Density of states near the Fermi level, maximum shift of a host atom and defect formation energy of point defects in crystals that contain titanium

This table contains calculated values of density of states near the Fermi level, maximum shift of a host atom and defect formation energy for 13 point defects in crystals that contain titanium. The calculations used PBE and were carried out in VASP.

| crystal | crystal structure | defect | DOS within 0.4 eV of the Fermi level (states/eV per atom) | max. shift of a host atom (Å) | defect formation energy (eV) |
|---|---|---|---|---|---|
| ZrTiN2 | P4/mmm | Ti-on-Zr antisite, cell of 32 atoms | 0.4 | 0.05 | 0.004 |
| HfTiSi4 | P2/c | Ti-on-Hf antisite, cell of 24 atoms | 0.3 | 0.06 | -0.089 |
| TiCoSi | P-62m | O interstitial, cell of 28 atoms | 0.7 | 0.15 | -0.194 |
| HfTi2CN2 | P3m1 | C interstitial, cell of 25 atoms | 0.3 | 0.67 | 5.229 |
| TiAl5CoMo | P4/mmm | Al vacancy (next to 8 Al and 4 Mo), cell of 31 atoms | 0.8 | 0.09 | 1.873 |
| Sr2TiTaO6 | P4/mmm | Ta interstitial, cell of 31 atoms | 0.3 | 0.48 | 8.124 |
| TiIrO4 | I-4m2 | Ti vacancy, cell of 29 atoms | 0.6 | 0.40 | 8.340 |
| TiGa3N4 | Pm-3m | N vacancy (next to 4 Ga and 2 Ti), cell of 31 atoms | 0.3 | 0.28 | 2.015 |
| Hf2TiCN2 | P-3m1 | N vacancy, cell of 23 atoms | 0.3 | 0.11 | 2.852 |
| ZrTiAl2Sb2 | F222 | Zr vacancy, cell of 35 atoms | 0.5 | 0.15 | 2.831 |
| TiTaSi4 | F222 | Ti vacancy, cell of 35 atoms | 0.3 | 0.14 | 3.772 |
| ZrHfTiN3 | P3m1 | Ti-on-Hf antisite, cell of 24 atoms | 0.4 | 0.06 | 0.203 |
| TiSi | Pnma | Ti-on-Si antisite, cell of 32 atoms | 0.6 | 0.20 | 1.176 |

The data show a tendency for a larger maximum shift of a host atom to go with a higher defect formation energy. The tendency does not hold for the Ti-on-Si antisite in TiSi compared with the N vacancy in Hf2TiCN2. Although the maximum shift of a host atom of the Ti-on-Si antisite in TiSi is larger (0.20 Å against 0.11 Å), its defect formation energy, 1.176 eV, is lower than the 2.852 eV of the N vacancy in Hf2TiCN2. Of all entries, the Ti vacancy in TiIrO4 has the highest defect formation energy, 8.340 eV, and the O interstitial in TiCoSi the lowest, -0.194 eV.

The defects carry no charge, and the pure elements serve as the reservoirs for exchanged atoms.